Listed below are the maximum atomic spin moment and defect formation energy of 9 point defects in crystals that contain copper, as calculated using PBEsol and the GPAW code.

```
crystal     crystal structure                                     defect  max. spin moment of an atom (μB)  defect formation energy (eV)
AlCuO2               P6_3/mmc               Al vacancy, cell of 31 atoms                             0.186                          9.66
CrCuS2                    R3m  S vacancy (4-fold site), cell of 27 atoms                             2.726                          3.76
CoCu5                    R-3m        Cu-on-Co antisite, cell of 24 atoms                             1.405                          2.64
AlIn2Cu3O6              P-3m1               Al vacancy, cell of 47 atoms                             0.209                          8.48
CoCu                  WC type               Cu vacancy, cell of 35 atoms                             1.578                          1.22
InCuO2                   R-3m               In vacancy, cell of 27 atoms                             0.264                          5.70
NbCu3S4                 P-43m        Cu-on-Nb antisite, cell of 32 atoms                             0.247                          4.79
Ba2CuClO2                R-3m               Cl vacancy, cell of 23 atoms                             0.011                          4.49
HfCrCuSe4                P2/m        Cu-on-Cr antisite, cell of 28 atoms                             2.668                          1.22
```

As a rule, though not without exceptions, crystals whose maximum atomic spin moment is larger have a lower defect formation energy. One departure from the trend involves the S vacancy in CrCuS2 and the Cu vacancy in CoCu: the S vacancy in CrCuS2 has the larger maximum atomic spin moment of the two (2.726 μB versus 1.578 μB) but the higher defect formation energy (3.76 eV versus 1.22 eV).

Those 4 crystals that contain oxygen show a mean maximum atomic spin moment of 0.168 μB, whereas the others show 1.725 μB. The maximum atomic spin moment is largest for the S vacancy in CrCuS2 (2.726 μB) and smallest for the Cl vacancy in Ba2CuClO2 (0.011 μB). All defects are neutral, and their energies refer to the exchange of atoms with the pure elements.